Here we compare 17 crystals of space group R3m in terms of their maximum zone-centre phonon frequency without LO shift, minimum optical phonon frequency, volume per atom and Fermi velocity. The values were computed with PBEsol, using the unnamed code.

```
crystal  max. phonon at Γ, no LO shift (cm⁻¹)  min. optical phonon at Γ (cm⁻¹)  volume per atom (Å³)  mean Fermi velocity (×10⁵ m/s)
VWCO                                   784.87                           186.43                  10.2                            4.02
Ta2AlC                                 679.45                           137.80                  14.1                            5.64
HfMoC                                  656.29                           164.02                  13.9                            3.30
NbAlC                                  638.05                           266.27                  12.5                            5.69
TaGeC2                                 630.50                            92.86                  13.1                            4.46
TiWN                                   615.27                           178.30                  11.9                            4.06
Hf2PC                                  585.57                            54.47                  18.9                            4.06
RuWN                                   539.20                           146.07                  11.4                            3.50
ZrHfN2                                 532.37                           113.31                  14.7                            6.36
CdGeAsP                                302.72                            44.31                  24.1                            3.89
CdGeSbP                                286.93                            26.74                  26.7                            3.70
BaNiIr2                                240.80                            45.35                  22.0                            1.10
Mn2TeSe                                223.82                            36.92                  27.0                            2.10
BaZn2Ni                                222.29                            45.58                  21.7                            4.57
Hf2GeSn                                220.94                            95.71                  21.8                            4.35
CuAgSn                                 191.19                            65.22                  17.8                            9.40
InAuTe2                                171.72                            23.78                  32.7                            4.52
```

The maximum zone-centre phonon frequency without LO shift is highest for VWCO (784.87 cm⁻¹) and lowest for InAuTe2 (171.72 cm⁻¹). There is a general tendency for the volume per atom to be smaller where the maximum zone-centre phonon frequency without LO shift is higher. A counterexample is provided by Ta2AlC and RuWN. With a maximum zone-centre phonon frequency without LO shift of 679.45 cm⁻¹, Ta2AlC lies above RuWN at 539.20 cm⁻¹, but its volume per atom, at 14.1 Å³, is larger than the 11.4 Å³ found for RuWN.